Calculated values of Debye temperature, shear modulus and volume per atom for 10 crystals of space group Amm2 are collected in the table. All calculations used PBEsol and were run in VASP 6.6.1.

```
crystal	elastic Debye temperature (K)	shear modulus (GPa)	volume per atom (Å³)
HfGeO4	215.04	12.96	23.51
In4As3P	246.66	27.06	27.53
Al3GaSb4	273.72	29.37	29.16
Al2In2SbAs3	272.55	29.42	26.95
Zn4TeSeS2	288.15	29.52	22.08
AlIn3As3P	278.02	30.77	26.08
GaIn3As2P2	281.16	31.73	25.37
Al4As3P	409.51	40.97	22.28
Ga4As3P	354.03	45.52	21.99
TiNbAl4	586.62	87.19	15.70
```

The Debye temperature ranges from 215.04 K for HfGeO4 to 586.62 K for TiNbAl4. Crystals with a higher Debye temperature tend to have a higher shear modulus as well. One departure from this trend concerns Al3GaSb4 and Al2In2SbAs3. Although the Debye temperature of Al3GaSb4 is higher (273.72 K versus 272.55 K), its shear modulus is lower (29.37 GPa versus 29.42 GPa). In the series Al4As3P 409.51 K, Ga4As3P 354.03 K, In4As3P 246.66 K, where a single element descends one group of the periodic table, the Debye temperature drops at each step.